This table collects revPBE results for the band gaps of 9 crystals that contain oxygen. I performed the calculations with Elk. All structures were relaxed with PBEsol prior to the calculations reported here. Unlike the other columns, the mean atomic mass requires no calculation and is derived from the formula alone. The band gaps from revPBE should be read as lower than what experiments usually find.

| crystal | structure | band gap (eV) | mean atomic mass (u) |
|---|---|---|---|
| SnO2 | P4_2/nmc | 1.02 | 50.2 |
| LaClO | P4/nmm | 4.10 | 63.5 |
| ZrHfO4 | P-4m2 | 4.31 | 55.6 |
| HfO2 | P4_2/nmc | 4.76 | 70.2 |
| HfTiO4 | Cmmm | 2.21 | 48.4 |
| AlCuO2 | R-3m | 1.97 | 30.6 |
| SnO2 | Fd-3m | 1.72 | 50.2 |
| BaSrTi2O6 | Pm | 2.09 | 41.7 |
| TiSiO4 | Cmmm | 1.15 | 23.3 |

In general, the band gap is larger where the mean atomic mass is higher, although the trend is not strict. Compare SnO2 (P4_2/nmc) and AlCuO2. The mean atomic mass of SnO2 (P4_2/nmc) is higher (50.2 u against 30.6 u), but its band gap is smaller (1.02 eV against 1.97 eV), contrary to the tendency. HfO2 shows the largest band gap in the table, 4.76 eV, while SnO2 (P4_2/nmc) shows the smallest, 1.02 eV.